# Calculated maximum zone-centre phonon frequency without LO shift, minimum optical phonon frequency and mean nearest-neighbour distance for crystals that contain lead

The table lists maximum zone-centre phonon frequency without LO shift, minimum optical phonon frequency and mean nearest-neighbour distance for 14 crystals that contain lead, calculated with PET-OMat-S in UPET 0.3.1.

```
crystal              max. phonon at Γ, no LO shift (cm⁻¹)  min. optical phonon at Γ (cm⁻¹)  mean nearest-neighbour distance (Å)
ZrFePb2O6 (Fm-3m)                                   680.4                          -135.48                                2.175
Pb3C (P-4m2)                                        434.8                            25.12                                2.580
SnPbTeS (R3m)                                       160.9                            28.70                                3.023
Ge6SnPb (P3m1)                                      268.1                            22.62                                2.582
GePbTeS (R3m)                                       190.8                            44.87                                2.847
CdW6PbSe6 (P-6)                                     229.3                            32.14                                2.751
Al7Pb (P4/mmm)                                      281.1                            64.81                                2.880
CaSn2PbSe6 (P4/mmm)                                 208.4                          -115.73                                2.858
Cd2SnPb2Te5 (R3m)                                   127.5                           -25.25                                3.153
Mg4PbBi2P2 (P4/mmm)                                 341.5                           -58.30                                2.737
Si7Pb (Amm2)                                        478.0                            36.37                                2.400
Cr3Fe3Pb2 (P-6m2)                                   245.2                            74.44                                2.472
CdPb4S5 (P-6m2)                                     262.7                            16.02                                2.827
CoCu2PbSe4 (I-42m)                                  245.7                            47.78                                2.419
```

Where the mean nearest-neighbour distance is larger, the maximum zone-centre phonon frequency without LO shift is lower in most cases. The comparison between Al7Pb and CdW6PbSe6 breaks the pattern. The mean nearest-neighbour distance is 2.880 Å for Al7Pb and 2.751 Å for CdW6PbSe6, but the maximum zone-centre phonon frequency without LO shift of Al7Pb, 281.1 cm⁻¹, is higher than the 229.3 cm⁻¹ found for CdW6PbSe6. CoCu2PbSe4 and Mg4PbBi2P2 give one more exception. Although the mean nearest-neighbour distance of Mg4PbBi2P2 is larger (2.737 Å compared with 2.419 Å), the maximum zone-centre phonon frequency without LO shift of Mg4PbBi2P2 is higher: 341.5 cm⁻¹ compared with 245.7 cm⁻¹ for CoCu2PbSe4.

Imaginary frequencies appear in the table as negative values, and their presence means the structure is not stable in this form. These calculations do not show whether all of these crystals can be made, and some exist only on paper.